Results for crystals that contain tin: band gaps

This section turns to 11 crystals that contain tin, whose band gaps were computed with HSE06 as implemented in the unnamed code and are listed in the table that follows. The geometries were not relaxed anew here, but taken from an earlier relaxation with r2SCAN. The column of mean atomic masses stands apart from the rest, as these values follow from the formula rather than from the calculations.

| crystal | band gap (eV) | mean atomic mass (u) |
|---|---|---|
| SiGeSn2O8 (I-4m2) | 3.6 | 39 |
| SiGeSn2O8 (Cmmm) | 3.5 | 39 |
| SrCaSn2O6 (P4/mmm) | 3.3 | 46 |
| SnO2 (C2/m) | 2.9 | 50 |
| Sr6SnO8 (Fm-3m) | 4.0 | 51 |
| Ti3Sn (Pmmn) | 0.0 | 66 |
| Ge3Sn (P-3m1) | 0.0 | 84 |
| In2Ni3Sn (P6/mmm) | 0.0 | 87 |
| CuAgPdSn (Pmmm) | 0.0 | 99 |
| GeSnTe2 (R-3m) | 0.5 | 112 |
| CuAgAuSn (Pmmm) | 0.0 | 122 |

The band gap and the mean atomic mass tend to run in opposite directions here: a larger band gap usually goes together with a lower mean atomic mass. The comparison between GeSnTe2 and Ti3Sn does not fit this picture. The band gap of GeSnTe2 is 0.5 eV, larger than the 0.0 eV of Ti3Sn, but the mean atomic mass of GeSnTe2 is higher, at 112 u compared with 66 u. The 5 crystals that contain oxygen have a mean band gap of 3.5 eV, while the remaining ones have a mean of 0.1 eV.